Calculations with r2SCAN in the unnamed plane-wave code yield the minimum direct gap and refractive index of the 6 crystals of three elements in the table. The calculations start from structures relaxed earlier with PBEsol. Unlike the other columns, the mean atomic mass is fixed by the formula alone.

| crystal | structure | minimum direct gap (eV) | long-wavelength refractive index | mean atomic mass (u) |
|---|---|---|---|---|
| AlCuSe2 | R-3m | 2.126 | 2.6 | 62.12 |
| MgZnSe2 | P-4m2 | 2.464 | 2.3 | 61.91 |
| Hf3TiO8 | I-42m | 3.975 | 2.2 | 59.28 |
| Ca2VN3 | C2/c | 2.130 | 2.5 | 28.85 |
| ScB2N3 | P3m1 | 1.686 | 2.6 | 18.10 |
| AlB2N3 | P3m1 | 5.438 | 2.2 | 15.10 |

The minimum direct gap and the refractive index tend to move in opposite directions across the table.